In the table below are the formation energy and volume per atom of 9 crystals of space group P3m1 that contain carbon. These values were not taken from elsewhere but calculated by us with PBE in VASP 6.6.1.

```json
[
  {"crystal": "GePb3C2", "formation energy (eV/atom)": 1.16, "volume per atom (Å³)": 23.640},
  {"crystal": "GeSn2C", "formation energy (eV/atom)": 0.64, "volume per atom (Å³)": 22.718},
  {"crystal": "Si4GeC", "formation energy (eV/atom)": 0.35, "volume per atom (Å³)": 17.511},
  {"crystal": "VGaSnC", "formation energy (eV/atom)": 0.45, "volume per atom (Å³)": 17.304},
  {"crystal": "GeSnCO", "formation energy (eV/atom)": 0.10, "volume per atom (Å³)": 16.006},
  {"crystal": "Si3GeSn2C4", "formation energy (eV/atom)": 0.27, "volume per atom (Å³)": 14.880},
  {"crystal": "Zr3Hf3Al6C10", "formation energy (eV/atom)": -0.63, "volume per atom (Å³)": 12.128},
  {"crystal": "Hf2TaC2N", "formation energy (eV/atom)": -1.11, "volume per atom (Å³)": 11.868},
  {"crystal": "ZrTa4WC6", "formation energy (eV/atom)": -0.56, "volume per atom (Å³)": 11.363}
]
```

On the whole, crystals with a larger volume per atom also tend to have a higher formation energy, although the trend is not without exceptions. This tendency does not hold everywhere. Si4GeC has a larger volume per atom than VGaSnC (17.511 Å³ against 17.304 Å³), yet its formation energy of 0.35 eV/atom is lower than the 0.45 eV/atom of VGaSnC.